We calculate the density and lattice parameter a of 8 crystals of the Cu3Au type with PBE+D4, using VASP, and collect the results in the table below. We compute the mean atomic mass from the formula rather than from the simulations.

```
crystal,density (g/cm³),a (Å),mean atomic mass (u)
Tl3Cu,11.4,4.62,169.2
ScRu3,9.8,3.90,87.0
FeNi3,8.9,3.51,58.0
GdIn3,8.5,4.60,125.4
In3Se,6.8,4.70,105.9
ScGa3,6.4,4.04,63.5
ScAl3,3.1,4.06,31.5
AlC3,3.1,3.24,15.8
```

- Sorting by mean atomic mass, we find that the density mostly rises along with it.
- A case that does not fit is the comparison of GdIn3 (mean atomic mass 125.4 u, density 8.5 g/cm³) with ScRu3 (mean atomic mass 87.0 u, density 9.8 g/cm³), where the higher mean atomic mass is accompanied by a lower density.
- Although GdIn3 has the heavier atoms, its density is lower than that of ScRu3. Each atom in GdIn3 occupies 24.4 Å³, compared with 14.8 Å³ in ScRu3, and this larger volume outweighs the extra mass.